**Table: band gaps of crystals of space group R3m**

Entries: 8 crystals of space group R3m. Columns: band gaps, as calculated with optB88-vdW in Quantum ESPRESSO. Structures were relaxed beforehand with PBEsol. The mean atomic mass follows directly from the formula and is not a calculated value.

```
crystal,mean atomic mass (u),band gap (eV)
Si5GeC4,26.11,0.0
MgZnSe2,61.91,1.6
Mg2Zn2TeSe3,67.99,0.4
Zr2Hf2N3,83.06,0.0
Hf2Nb2N3,83.54,0.0
MgZnTe2,86.22,1.3
SiGe2Pb,95.14,0.0
GeSn4Te4Se,113.68,0.2
```

The 3 crystals that contain zinc have a mean band gap of 1.1 eV. The others average 0.0 eV. Knowing the band gap of a crystal here says little about its mean atomic mass.